Computed elastic constant C44, transverse speed of sound, elastic constant C12 and longitudinal speed of sound of crystals of space group R-3m that contain nitrogen

Listed here are 13 crystals of space group R-3m that contain nitrogen with their elastic constant C44, transverse speed of sound, elastic constant C12 and longitudinal speed of sound. These are calculated values, obtained with PET-OMat-S in UPET, not measurements.

| crystal | C44 (GPa) | transverse speed of sound (km/s) | C12 (GPa) | longitudinal speed of sound (km/s) |
|---|---|---|---|---|
| Hf3Sn3N8 | 70 | 3.022 | 138.80 | 5.7 |
| Ta2Nb3N5 | 149 | 2.508 | 216.55 | 5.9 |
| Hf2Nb3N5 | 165 | 3.078 | 174.33 | 6.2 |
| Zr3HfN4 | 159 | 3.863 | 144.94 | 6.9 |
| ZrMoN2 | 185 | 3.030 | 289.19 | 6.9 |
| Ga6InN7 | 107 | 4.040 | 118.11 | 6.9 |
| Sc4InN5 | 106 | 4.929 | 100.28 | 8.3 |
| Y2Sc3N5 | 128 | 5.114 | 92.17 | 8.4 |
| Sc4GaN5 | 88 | 4.767 | 121.23 | 8.5 |
| Y2Sc5N7 | 135 | 5.351 | 94.43 | 8.7 |
| ZrTi4N5 | 168 | 5.061 | 156.93 | 8.9 |
| Sc4AlN5 | 131 | 5.749 | 111.64 | 9.6 |
| ScAlN2 | 129 | 5.820 | 126.01 | 9.9 |

The highest elastic constant C12 in the table belongs to ZrMoN2 (289.19 GPa). The lowest elastic constant C12 belongs to Y2Sc3N5 (92.17 GPa). As a rule, crystals with a higher transverse speed of sound have a lower elastic constant C12, though the tendency is not strict. One exception is ScAlN2. Its transverse speed of sound is higher than that of Sc4InN5 (5.820 km/s against 4.929 km/s), yet its elastic constant C12 is higher (126.01 GPa against 100.28 GPa). A mean elastic constant C12 of 107.63 GPa is found for the 6 crystals that contain scandium, against 176.98 GPa for all other crystals in the table. Hf2Nb3N5 and ZrMoN2 have nearly the same transverse speed of sound (3.078 km/s and 3.030 km/s), but clearly different elastic constants C12: 174.33 GPa and 289.19 GPa.